### Point defects in crystals that contain silicon: defect formation energy and density of states near the Fermi level

This covers 13 point defects in crystals that contain silicon. The defect formation energy and density of states near the Fermi level in the table were all obtained from PBEsol calculations in GPAW 26.7.0.

| crystal | crystal structure | defect | defect formation energy (eV) | DOS within 0.4 eV of the Fermi level (states/eV per atom) |
|---|---|---|---|---|
| HfTiSi4 | F222 | Si-on-Ti antisite, cell of 36 atoms | 4.06 | 0.368 |
| TiSiGe | F222 | Ti vacancy (next to 6 Ge and 4 Si), cell of 35 atoms | 3.72 | 0.428 |
| Si3GeSn | R3m | Ge vacancy (site 1 of 2), cell of 29 atoms | 3.31 | 0.216 |
| Ta2Si | I4/mcm | Ta vacancy, cell of 23 atoms | 3.21 | 0.582 |
| NbWSi3Ge | Amm2 | Si vacancy (next to 3 Ge, 3 Nb, 2 Si and 2 W), cell of 35 atoms | 3.04 | 0.363 |
| CaMgSi2Ge2 | R3m | C interstitial, cell of 25 atoms | 1.94 | 0.184 |
| WSi2 | I4/mmm | Si vacancy, −3.6% biaxial strain in the (001) plane, cell of 26 atoms | 1.35 | 0.302 |
| SiGe7 | R3 | Ge vacancy (site 2 of 3), cell of 31 atoms | 0.93 | 0.223 |
| Si5Ge2SnC4 | Cm | Sn-on-Si antisite (site 1 of 5), cell of 24 atoms | 0.59 | 0.198 |
| WMoSi4 | C2/m | W-on-Mo antisite, cell of 36 atoms | 0.47 | 0.124 |
| Si4C | R3m | Si vacancy (site 1 of 8), cell of 29 atoms | 0.13 | 0.196 |
| Si2GeC | Pm | C vacancy (site 2 of 3), cell of 23 atoms | 0.01 | 0.199 |
| Si2Ge3C | P3m1 | O interstitial, cell of 25 atoms | -3.43 | 0.118 |

Broadly, the crystals with a higher defect formation energy are the ones with a higher density of states near the Fermi level, though there are exceptions. A case that breaks the pattern is the C interstitial in CaMgSi2Ge2. Its defect formation energy is higher than that of the C vacancy in Si2GeC (1.94 eV vs. 0.01 eV), and still its density of states near the Fermi level is lower, 0.184 states/eV per atom against 0.199 states/eV per atom for the C vacancy in Si2GeC.

For the 4 crystals that contain carbon, the mean density of states near the Fermi level is 0.178 states/eV per atom. For all the others it is 0.310 states/eV per atom. At the top end for density of states near the Fermi level is the Ta vacancy in Ta2Si with 0.582 states/eV per atom. At the bottom is the O interstitial in Si2Ge3C with 0.118 states/eV per atom.